Comparison of formation energy, mean nearest-neighbour distance, Debye temperature and shear modulus across crystals of space group P3m1

Each row gives the calculated formation energy, mean nearest-neighbour distance, Debye temperature and shear modulus for one of 14 crystals of space group P3m1. The calculations used PET-OMat-S, run in UPET.

```
crystal       formation energy (eV/atom)  mean nearest-neighbour distance (Å)  elastic Debye temperature (K)  shear modulus (GPa)
Zr2Hf2NbVN6                       -1.529                                2.215                         538.65                124.7
Mg6TeSe4S                         -1.195                                2.583                         244.41                 15.2
Cs3SbAsI9                         -0.996                                3.186                          88.30                  4.0
MgZn5Se2S4                        -0.869                                2.383                         311.87                 27.8
HfTi3Al2C2                        -0.712                                2.332                         571.08                102.4
Zn4TeSeS2                         -0.654                                2.426                         273.63                 25.9
Ta2CrMoN4                         -0.596                                1.947                         258.96                 29.9
TaNbC                             -0.571                                2.194                         412.48                100.7
CdSnPbS3                          -0.483                                2.855                         210.82                 20.3
Ti2Al9Ni2Cu2                      -0.285                                2.503                         480.63                 54.2
Al3BiSbP                          -0.129                                2.552                         276.50                 28.2
Al3BiSbAs                         -0.126                                2.611                         265.69                 28.3
Hg3Te2S                           -0.117                                2.738                         138.02                 13.0
NiCu3Pt                            0.147                                2.430                         219.63                 26.1
```

Where the Debye temperature is higher, the shear modulus is mostly higher too. Compare MgZn5Se2S4 and Ta2CrMoN4. The Debye temperature is higher for MgZn5Se2S4 (311.87 K) than for Ta2CrMoN4 (258.96 K), while the shear modulus is lower for MgZn5Se2S4 (27.8 GPa) than for Ta2CrMoN4 (29.9 GPa). At the two ends of the range in Debye temperature stand HfTi3Al2C2, with 571.08 K, and Cs3SbAsI9, with 88.30 K.